### Results for crystals of space group Pnma: density, mean nearest-neighbour distance and minimum direct gap

For 12 crystals of space group Pnma, the density, mean nearest-neighbour distance and minimum direct gap were calculated with WC using SIESTA. The results are tabulated below. The mean atomic mass was added from the formula and did not come from the calculations.

| crystal | density (g/cm³) | mean atomic mass (u) | mean nearest-neighbour distance (Å) | minimum direct gap (eV) |
|---|---|---|---|---|
| MgH2 | 1.78 | 9 | 1.99 | 3.20 |
| LiO | 2.30 | 11 | 1.77 | 2.76 |
| CaTiO3 | 4.07 | 27 | 2.03 | 2.41 |
| SrH2 | 3.48 | 30 | 2.45 | 3.76 |
| PbCO3 | 6.66 | 53 | 1.57 | 3.17 |
| SnS | 5.24 | 75 | 2.66 | 0.67 |
| PbF2 | 8.58 | 82 | 2.48 | 4.42 |
| HfPbO3 | 10.45 | 87 | 2.18 | 2.64 |
| PbCl2 | 6.05 | 93 | 2.91 | 3.75 |
| KBaI3 | 3.93 | 111 | 3.40 | 4.06 |
| PbBr2 | 6.79 | 122 | 3.02 | 3.11 |
| PbI2 | 6.96 | 154 | 3.21 | 2.38 |

At the top of the range for mean nearest-neighbour distance stood KBaI3 with 3.40 Å, and at the bottom stood PbCO3 with 1.57 Å. A higher mean atomic mass tended to go with a larger mean nearest-neighbour distance in this table. PbCO3 and MgH2 were one exception. Although PbCO3 had the higher mean atomic mass (53 u, against 9 u for MgH2), its mean nearest-neighbour distance of 1.57 Å was smaller than the 1.99 Å of MgH2.